For 13 crystals of space group R3m, this entry gives elastic constant C33, elastic constant C44 and elastic constant C11 as obtained from PET-MAD-S 1.6 calculations in UPET. Whether each of these crystals can actually be made is not shown by such calculations. Some of them exist only on paper.

\begin{tabular}{lrrr}
\hline
crystal & C33 (GPa) & C44 (GPa) & C11 (GPa) \\
\hline
ZnRuP2 & 115.1 & 2.01 & 124.4 \\
Hg2AsF & 33.4 & 6.61 & 69.5 \\
Cd3HgTe3Se & 67.0 & 10.39 & 60.7 \\
Cd6Hg2Te6SeS & 62.9 & 10.95 & 63.9 \\
Ba2AuN & 76.9 & 16.42 & 39.2 \\
MgZnSe2 & 98.2 & 18.91 & 88.2 \\
GaIn6As7 & 107.3 & 22.33 & 95.6 \\
AlIn4As5 & 111.5 & 23.63 & 99.4 \\
SiPb2C & 112.9 & 23.87 & 92.5 \\
In4BSb2P3 & 128.6 & 23.93 & 58.0 \\
Hf4SeS7 & 99.2 & 28.02 & 89.1 \\
NbVSiC & 326.7 & 106.60 & 292.9 \\
VWCN & 432.2 & 122.09 & 432.2 \\
\hline
\end{tabular}

The elastic constant C33 and the elastic constant C11 mostly rise together in this table. In4BSb2P3 runs against this tendency: its elastic constant C33 of 128.6 GPa is higher than that of Hf4SeS7 (99.2 GPa), yet its elastic constant C11, 58.0 GPa, is lower than the 89.1 GPa of Hf4SeS7. VWCN shows the highest elastic constant C11 in the table (432.2 GPa), while Ba2AuN shows the lowest (39.2 GPa).